This table gives calculated values, not measured ones: the formation energies of 9 crystals that contain tantalum, obtained with r2SCAN in VASP. The calculations do not produce the mean atomic mass. It comes directly from the chemical formula.

| crystal | formation energy (eV/atom) | mean atomic mass (u) |
|---|---|---|
| TiTaSi4 (P2_1/m) | -0.398 | 57 |
| Ti2Ta2VC5 (R-3m) | -0.837 | 57 |
| TaNb2C3 (P2/m) | -0.714 | 67 |
| TaInPb2O6 (I4/m) | -2.097 | 81 |
| HfTa2WC4 (R3m) | -0.642 | 97 |
| Ta4V6SiPb (P-3m1) | -0.112 | 105 |
| TaAs (rock salt) | -0.030 | 128 |
| Ta3WMo2 (Amm2) | -0.089 | 153 |
| TiTaW6 (Pmmm) | -0.065 | 166 |

A higher mean atomic mass tends to go with a higher formation energy in this table. The tendency does not hold between TaInPb2O6 and TiTaSi4: the mean atomic mass is 81 u for TaInPb2O6 and 57 u for TiTaSi4, but the formation energy is -2.097 eV/atom for TaInPb2O6 and -0.398 eV/atom for TiTaSi4, so TaInPb2O6 has the lower formation energy.